### Computed values for sheets that contain iodine: ionisation energy, electron affinity, minimum direct gap and layer spacing

Below, the ionisation energy, electron affinity, minimum direct gap and layer spacing of 7 sheets that contain iodine are shown. These values were obtained from rVV10 calculations in the unnamed code.

| crystal | form | ionisation energy (eV) | electron affinity (eV) | minimum direct gap (eV) | layer spacing (Å) |
|---|---|---|---|---|---|
| ThTe2I2 | 2 layers | 5.528 | 4.6 | 0.96 | 7.23 |
| Ge3SnI8 | 3 layers | 5.834 | 4.1 | 1.86 | 6.96 |
| MgI2 | 3 layers | 6.463 | 3.0 | 3.55 | 6.83 |
| GeSnI2Br2 | 2 layers | 6.046 | 4.4 | 1.86 | 6.66 |
| GePbI2Br2 | 2 layers | 6.407 | 4.5 | 2.08 | 6.65 |
| InBiI2Br4 | 2 layers | 6.718 | 4.8 | 2.09 | 6.53 |
| ZnI2 | 3 layers | 5.998 | 3.9 | 2.14 | 6.22 |

Of all entries, the minimum direct gap of MgI2 is largest (3.55 eV). That of ThTe2I2 is smallest (0.96 eV). When the crystals are compared, a higher ionisation energy is usually matched by a larger minimum direct gap. GePbI2Br2 is an exception. Its ionisation energy is higher than that of ZnI2 (6.407 eV against 5.998 eV). Yet its minimum direct gap, 2.08 eV, is smaller than that of ZnI2, 2.14 eV.